### Crystals of space group Imma that contain oxygen compared by band gap on the k-point mesh and lattice parameter a

These 9 crystals of space group Imma that contain oxygen are listed with their band gap on the k-point mesh and lattice parameter a, which we calculated with PBE+U in VASP 6.6.1. Zero stands for any gap under 0.1 eV.

\begin{tabular}{lrr}
\hline
crystal & gap on the k-point mesh (eV) & a (Å) \\
\hline
LiVCoO4 & 2.14 & 5.875 \\
Ga2FeO4 & 0.81 & 5.878 \\
NaTiNiO4 & 0.27 & 5.952 \\
ZnCrFeO4 & 2.23 & 6.005 \\
MnAlInO4 & 1.83 & 6.007 \\
NaScMnO4 & 1.24 & 6.038 \\
MnInFeO4 & 1.64 & 6.195 \\
VTl2NiO4 & 0.00 & 6.501 \\
Gd2CrSbO7 & 1.77 & 7.330 \\
\hline
\end{tabular}

Knowing the lattice parameter a here tells you little about the band gap on the k-point mesh.